Below are 13 crystals that contain yttrium with their elastic constant C11 and elastic constant C33, as calculated in UPET with PET-MAD-S 1.6.

| crystal | structure | C11 (GPa) | C33 (GPa) |
|---|---|---|---|
| YMg2 | P6/mmm | 80.0 | 51 |
| Y2CuAuSb4 | P-4m2 | 116.7 | 78 |
| Y2GaInSe6 | P-3m1 | 26.9 | 83 |
| Y5Si3Ge | P6_3/mcm | 136.4 | 91 |
| YHf2 | R-3m | 125.4 | 135 |
| YSc2InP4 | I4/mmm | 199.7 | 179 |
| YGaN2 | P3m1 | 187.5 | 179 |
| YNbCu2Si4 | P4mm | 196.0 | 184 |
| Y2AlAs3 | P-6m2 | 138.0 | 184 |
| YGaIn2O6 | R3 | 295.0 | 218 |
| Y5Al2N7 | R-3m | 289.2 | 367 |
| YSc2Ga2N5 | R-3m | 387.0 | 402 |
| Y2Al5N7 | R-3m | 419.7 | 531 |

Of all crystals in the table, Y2Al5N7 has the highest elastic constant C33 (531 GPa) and YMg2 the lowest elastic constant C33 (51 GPa). There is a rough trend that the elastic constant C11 is higher where the elastic constant C33 is higher. Y2AlAs3 and YSc2InP4 go the other way. Although the elastic constant C33 of Y2AlAs3 (184 GPa) is higher than that of YSc2InP4 (179 GPa), the elastic constant C11 of Y2AlAs3 (138.0 GPa) is lower than that of YSc2InP4 (199.7 GPa). If we split the table, the 4 crystals that contain nitrogen average 370 GPa in elastic constant C33, and the remaining ones 134 GPa.